Crystals of space group Cmmm that contain oxygen and their calculated volume per atom, maximum atomic spin moment, band gap on the k-point mesh and formation energy

Using PBE+U in VASP, we obtain the volume per atom, maximum atomic spin moment, band gap on the k-point mesh and formation energy of 14 crystals of space group Cmmm that contain oxygen. The table below lists the results. Gaps under 0.1 eV are given as zero.

```
crystal      volume per atom (Å³)  max. spin moment of an atom (μB)  gap on the k-point mesh (eV)  formation energy (eV/atom)
Rb2VW5O18                   14.43                              0.96                          0.60                      -2.289
K2VW5O18                    14.37                              0.96                          0.59                      -2.278
Cs2VW5O18                   14.52                              0.96                          0.61                      -2.298
Ba2Y2Ni4O11                 12.15                              1.44                          0.00                      -2.206
NiIrO4                      10.81                              1.71                          0.00                      -1.192
Sr4NiIrO8                   14.21                              1.79                          0.31                      -2.390
Ca4ZrCr3O12                 11.95                              2.06                          0.00                      -2.793
LiLa4CrO8                   13.44                              2.83                          1.95                      -3.399
Ba4TaCrO8                   15.93                              2.90                          2.82                      -3.157
Sr4TaMnO8                   14.62                              3.85                          1.29                      -3.126
Ba2YMn4O8                   15.01                              4.39                          0.00                      -2.541
La4MnFeO8                   14.51                              4.47                          0.35                      -3.135
SrEuZr2O6                   14.25                              6.73                          1.37                      -3.699
NaGd4MnO8                   13.13                              6.86                          1.59                      -3.084
```

The mean maximum atomic spin moment is 4.89 μB among the 4 crystals that contain manganese and 2.23 μB among the others. On the whole, the formation energy falls as the maximum atomic spin moment rises, with some exceptions. The tendency does not hold for NaGd4MnO8 and LiLa4CrO8. With 6.86 μB against 2.83 μB, NaGd4MnO8 has the larger maximum atomic spin moment, yet its formation energy is higher: -3.084 eV/atom against -3.399 eV/atom.